**Calculated values of Young's modulus, elastic constant C44, formation energy and elastic constant C13 across crystals that contain tantalum**

We report the Young's modulus, elastic constant C44, formation energy and elastic constant C13 of 10 crystals that contain tantalum. Every value results from a calculation with PET-OMat-S in UPET 0.3.1.

| crystal | Young's modulus (GPa) | C44 (GPa) | formation energy (eV/atom) | C13 (GPa) |
|---|---|---|---|---|
| TiTa2Nb2N5 (P-6m2) | 505.49 | 177.3 | −1.259 | 139 |
| TaNb4N5 (R-3m) | 199.68 | 148.4 | −0.909 | 252 |
| Ta3Al3C5 (P6_3/mmc) | 318.01 | 151.2 | −0.331 | 136 |
| TiTa2AlCo8 (P3m1) | 214.10 | 57.9 | −0.272 | 120 |
| TaGaSi (P3_212) | 218.82 | 66.3 | −0.264 | 92 |
| HfTaFe4 (P6_3mc) | 163.10 | 59.2 | −0.248 | 69 |
| TiTaCo9W (P3m1) | 307.21 | 106.5 | −0.199 | 106 |
| TaAl2Co (I4/mmm) | 99.41 | 51.5 | −0.093 | 114 |
| TiTa6 (R-3) | 91.99 | 29.3 | 0.019 | 150 |
| LiErTa (P6_3/mmc) | 62.16 | 20.4 | 0.431 | 47 |

A higher Young's modulus mostly goes with a higher elastic constant C44 in this set. The trend does not hold for TaGaSi and TaNb4N5. Although the Young's modulus of TaGaSi is higher (218.82 GPa against 199.68 GPa), its elastic constant C44 is lower (66.3 GPa against 148.4 GPa). The table spans Young's modulus values between 62.16 GPa, for LiErTa, and 505.49 GPa, for TiTa2Nb2N5.